Transverse speed of sound, density and Young's modulus for a set of crystals of space group R-3m

For 12 crystals of space group R-3m, the transverse speed of sound, density and Young's modulus were calculated with EAM using LAMMPS. The results are given below.

| crystal | transverse speed of sound (km/s) | density (g/cm³) | Young's modulus (GPa) |
|---|---|---|---|
| FeMo3 | 3.30 | 9.73 | 271.35 |
| CoCu | 2.62 | 8.89 | 159.95 |
| AgW3 | 2.60 | 16.49 | 293.42 |
| Ni6Pt | 2.52 | 11.35 | 190.35 |
| Ta3Mo2 | 2.47 | 14.34 | 230.74 |
| Co2Ag3 | 2.23 | 9.89 | 132.38 |
| CoNi2Pt | 2.14 | 12.98 | 161.02 |
| AgMo | 1.99 | 9.72 | 105.60 |
| Cu6Pt | 1.93 | 11.27 | 114.12 |
| CuAg | 1.90 | 9.52 | 93.61 |
| Cu2AgPt | 1.83 | 12.88 | 116.49 |
| Al2Cu5Pt | 1.68 | 9.12 | 71.36 |

AgW3 shows the highest Young's modulus, 293.42 GPa, while Al2Cu5Pt shows the lowest Young's modulus, 71.36 GPa. As a rule, though with exceptions, the crystals with a higher Young's modulus also have a higher transverse speed of sound. Ta3Mo2 and CoCu run against this tendency: Ta3Mo2 has the higher Young's modulus (230.74 GPa against 159.95 GPa), yet its transverse speed of sound is lower (2.47 km/s against 2.62 km/s). The 5 crystals that contain copper have a mean Young's modulus of 111.11 GPa, the others one of 197.84 GPa.